## Crystals that contain sulfur: calculated minimum direct gaps

Here we look at 11 crystals that contain sulfur. Their minimum direct gaps, as listed below, are results of calculations with G0W0@r2SCAN, performed in VASP. The geometry of each crystal was fixed in advance by a relaxation with HSE06. We should point out that the mean atomic mass is simply obtained from the formula and was not calculated.

```
crystal    structure  minimum direct gap (eV)  mean atomic mass (u)
MgS             P3m1                     5.31                    28
MgS         wurtzite                     5.24                    28
Mg5CdS6         C2/m                     3.53                    36
ZnS             P3m1                     3.43                    49
ZnGeS3           R-3                     2.27                    47
SnS             Pnma                     1.82                    75
Al2CuAsS2      I-4m2                     1.73                    43
GaCuS2         I-42d                     1.68                    49
Ge2Bi2S5          Cm                     1.06                    80
Cu2ZnSnS4        I-4                     0.85                    55
CdSn5S6         C2/m                     0.61                    75
```

- The minimum direct gap ranges from 0.61 eV for CdSn5S6 to 5.31 eV for MgS (P3m1).
- There is a general tendency for the minimum direct gap to be smaller where the mean atomic mass is higher.
- The trend does not hold for ZnS and Al2CuAsS2. Although the mean atomic mass of ZnS is higher (49 u compared with 43 u), its minimum direct gap of 3.43 eV is larger than the 1.73 eV of Al2CuAsS2.
- The 3 crystals that contain magnesium have a mean minimum direct gap of 4.69 eV, while the others have a mean of 1.68 eV.